## Crystals of space group Fm-3m that contain bromine compared by lattice parameter a and minimum direct gap

GPAW calculations with r2SCAN gave the lattice parameter a and minimum direct gap of the 11 crystals of space group Fm-3m that contain bromine in the table. The mean atomic mass is given by the formula rather than calculated.

```json
[
  {"crystal": "Cs3SbBr6", "a (Å)": 12.3218, "minimum direct gap (eV)": 3.165, "mean atomic mass (u)": 99.99},
  {"crystal": "Cs3InBr6", "a (Å)": 12.0703, "minimum direct gap (eV)": 3.400, "mean atomic mass (u)": 99.30},
  {"crystal": "CsTlBr3", "a (Å)": 11.6827, "minimum direct gap (eV)": 1.211, "mean atomic mass (u)": 115.40},
  {"crystal": "Cs2AgBiBr6", "a (Å)": 11.3516, "minimum direct gap (eV)": 2.677, "mean atomic mass (u)": 106.21},
  {"crystal": "Cs2YAgBr6", "a (Å)": 11.2666, "minimum direct gap (eV)": 4.260, "mean atomic mass (u)": 94.20},
  {"crystal": "Cs2AgSbBr6", "a (Å)": 11.2451, "minimum direct gap (eV)": 2.210, "mean atomic mass (u)": 97.49},
  {"crystal": "Na3YBr6", "a (Å)": 11.1501, "minimum direct gap (eV)": 3.827, "mean atomic mass (u)": 63.73},
  {"crystal": "Cs2InAgBr6", "a (Å)": 11.0709, "minimum direct gap (eV)": 0.733, "mean atomic mass (u)": 96.79},
  {"crystal": "Cs2AgAsBr6", "a (Å)": 10.9764, "minimum direct gap (eV)": 2.110, "mean atomic mass (u)": 92.80},
  {"crystal": "K2CuSbBr6", "a (Å)": 10.8269, "minimum direct gap (eV)": 1.632, "mean atomic mass (u)": 74.29},
  {"crystal": "Rb2SnBr6", "a (Å)": 10.7502, "minimum direct gap (eV)": 1.673, "mean atomic mass (u)": 85.45}
]
```

On the whole, the mean atomic mass is higher for crystals whose lattice parameter a is larger. The tendency fails for Cs3SbBr6 compared with CsTlBr3. Its lattice parameter a is larger (12.3218 Å against 11.6827 Å), but its mean atomic mass is lower (99.99 u against 115.40 u). The lattice parameter a increases at each step down the group: Cs2AgAsBr6 10.9764 Å, Cs2AgSbBr6 11.2451 Å, Cs2AgBiBr6 11.3516 Å. The 8 crystals that contain caesium have a mean lattice parameter a of 11.4982 Å, the others one of 10.9091 Å. Cs3SbBr6 has the largest lattice parameter a in the table (12.3218 Å), and Rb2SnBr6 has the smallest lattice parameter a (10.7502 Å).